## Calculated distance to the site's neighbours and change in volume per atom of point defects in crystals that contain silicon

Listed below are the distance to the site's neighbours and change in volume per atom of 9 point defects in crystals that contain silicon, each computed at the SevenNet-l3i5+D3(BJ) level with SevenNet 0.13.0.

```
crystal    crystal structure                      defect  mean distance to neighbours (Å)  change in volume (%)
Si3N4                  I-43d                     6.25% O                            1.818                  0.12
SiC                     Cmmm   O-doped, cell of 28 atoms                            1.402                 -0.22
SiC2N4                 Pn-3m  Ge-doped, cell of 56 atoms                            1.657                 -9.03
Mg2TiSiO6                 R3  Bi-doped, cell of 40 atoms                            2.223                  5.92
SrSiO3                   P-1   H-doped, cell of 30 atoms                            1.527                  1.10
Si2SnC3                 Imm2   P-doped, cell of 30 atoms                            2.197                  3.42
Si3Ge3N8                  Pm  Ce-doped, cell of 28 atoms                            2.131                  7.22
SiO2                  rutile                     12.5% F                            1.965                  3.07
Si5GeN8                   Pm   C-doped, cell of 28 atoms                            1.807                  1.42
```

The distance to the site's neighbours was largest for Bi-doped Mg2TiSiO6 (2.223 Å) and smallest for O-doped SiC (1.402 Å). In most cases, a larger change in volume per atom was accompanied by a larger distance to the site's neighbours. The trend was broken by O-doped SiC and Ge-doped SiC2N4: although the change in volume per atom was larger for O-doped SiC (-0.22 %) than for Ge-doped SiC2N4 (-9.03 %), the distance to the site's neighbours of O-doped SiC was smaller, at 1.402 Å against 1.657 Å.